## Surface energy and mean nearest-neighbour distance across films with (010) faces that contain nitrogen, as calculated

Using PBE as implemented in the unnamed plane-wave code, we computed the surface energy and mean nearest-neighbour distance of 8 films with (010) faces that contain nitrogen, and the table shows them side by side.

| crystal | crystal structure | film | surface energy (J/m²) | mean nearest-neighbour distance (Å) |
|---|---|---|---|---|
| Ni3RuN(010) | C2/m | 8.9 Å | 2.24 | 1.880 |
| Ta6CN5(010) | Amm2 | 4.6 Å | 3.23 | 2.018 |
| GaInN2(010) | R-3m | 6.4 Å | 1.12 | 2.024 |
| Ta3CN2(010) | Amm2 | 4.6 Å | 3.14 | 2.026 |
| ZrTi7N4(010) | Amm2 | 3.5 Å | 2.23 | 2.030 |
| W2MoN3(010) | Cm | 7.2 Å | 1.83 | 2.117 |
| AlGaIn3Sb3N2(010) | Cm | 6.0 Å | 0.32 | 2.235 |
| In4As2PN(010) | Cm | 4.1 Å | 0.36 | 2.336 |

A larger mean nearest-neighbour distance generally goes with a lower surface energy here, although individual crystals may not follow it. One pair that goes against it is ZrTi7N4(010) and GaInN2(010). Although ZrTi7N4(010) has the larger mean nearest-neighbour distance, 2.030 Å compared with 2.024 Å, its surface energy of 2.23 J/m² is higher than the 1.12 J/m² of GaInN2(010).